## The electron affinity and minimum direct gap of single layers

For 19 single layers, the table gives the electron affinity and minimum direct gap as calculated with PBEsol. The calculations were run in CP2K.

```
crystal,electron affinity (eV),minimum direct gap (eV)
ZnGeCl6,5.20,2.43
SiP,4.05,1.89
W2MoS6,3.96,1.86
AlSb,4.64,1.52
CdSe,4.81,1.51
TaReSe2S2,4.14,1.42
Hf4PtSnS12,5.15,1.42
Hf2PtSnS8,5.43,1.35
ZnGeBr6,5.65,1.33
BiSbTeSe2,4.84,1.16
Bi3SbTe6,4.35,1.14
MoTe2,3.75,1.10
Sb2S3,5.43,1.01
WTeO,2.81,0.72
SnSb2Te4,3.51,0.71
ZrHf4SnS12,5.91,0.69
P,4.60,0.66
ZnGeI6,5.78,0.30
Ta2MoS6,5.76,0.23
```

For these crystals, the minimum direct gap does not follow the electron affinity in any clear way. A similar electron affinity does not mean a similar minimum direct gap here. The electron affinity is 5.20 eV for ZnGeCl6 and 5.15 eV for Hf4PtSnS12, while the minimum direct gap is 2.43 eV and 1.42 eV. At 2.43 eV, the minimum direct gap of ZnGeCl6 is the largest in this set, while Ta2MoS6 has the smallest minimum direct gap, 0.23 eV.